# Comparing mean nearest-neighbour distance and band gap across crystals that contain oxygen

Here we look at 10 crystals that contain oxygen. Their mean nearest-neighbour distance and band gap were calculated with PBEsol, using GPAW, and are given in the table. With PBEsol, calculated band gaps tend to come out smaller than the measured values.

| crystal | structure | mean nearest-neighbour distance (Å) | band gap (eV) |
|---|---|---|---|
| CdSnO2 | I4mm | 2.1585 | 0.684 |
| SrTiO3 | Imma | 2.0799 | 1.953 |
| La2FeO4 | I4/mmm | 2.1337 | 0.000 |
| Ca2FeCuO4 | P4/mmm | 2.0436 | 0.000 |
| NbPb2BiO6 | P4/mmm | 2.2181 | 0.000 |
| NbSbO4 | P-4m2 | 2.1105 | 0.000 |
| Ag2O | antifluorite | 2.4506 | 0.000 |
| CaTiO3 | Pnma | 2.0286 | 2.429 |
| KBO2 | Fd-3m | 1.8249 | 5.799 |
| TaCrO4 | I4_1md | 1.9438 | 0.876 |

Most of the time, the crystals whose band gap is larger are the ones whose mean nearest-neighbour distance is smaller. This does not hold for CdSnO2 and Ca2FeCuO4, though: the band gap of CdSnO2 is larger (0.684 eV compared with 0.000 eV), yet its mean nearest-neighbour distance is larger than that of Ca2FeCuO4 (2.1585 Å compared with 2.0436 Å).